Density and mean nearest-neighbour distance in a set of crystals of space group C2

We calculated the density and mean nearest-neighbour distance of 16 crystals of space group C2 with MACE-MPA-0, using MACE. The table shows the results.

| crystal | density (g/cm³) | mean nearest-neighbour distance (Å) |
|---|---|---|
| Rb3KPd6Te8 | 5.7 | 2.92 |
| Ge5Sn2Pb3 | 6.6 | 2.69 |
| ZrTiSi2Ge2 | 5.8 | 2.66 |
| HfTiSi2Ge2 | 7.4 | 2.65 |
| TiTaSi3Ge | 7.2 | 2.59 |
| YSc2AlGaInN6 | 5.7 | 2.16 |
| YSc3Al2N6 | 4.5 | 2.13 |
| YSc2Al2GaN6 | 4.9 | 2.10 |
| Ge3Pb2C5 | 8.0 | 2.04 |
| MgZn2O3 | 4.6 | 1.99 |
| ZrTiO4 | 4.2 | 1.95 |
| SiSn3O8 | 5.3 | 1.91 |
| Li3Cu5O4 | 4.3 | 1.85 |
| Na2AlInSi4O12 | 3.6 | 1.75 |
| Zr2SiGeO8 | 2.3 | 1.74 |
| CaCo2Si4O12 | 3.5 | 1.71 |

Ge3Pb2C5 has the highest density in the table, 8.0 g/cm³, and Zr2SiGeO8 has the lowest, 2.3 g/cm³. Crystals with a higher density mostly have a larger mean nearest-neighbour distance as well. Ge3Pb2C5 goes against this tendency: its density is higher than that of Rb3KPd6Te8 (8.0 g/cm³ against 5.7 g/cm³), yet its mean nearest-neighbour distance is smaller (2.04 Å against 2.92 Å). Another exception is found for SiSn3O8. With 5.3 g/cm³, its density is higher than the 4.5 g/cm³ of YSc3Al2N6, but its mean nearest-neighbour distance (1.91 Å) is smaller than that of YSc3Al2N6 (2.13 Å).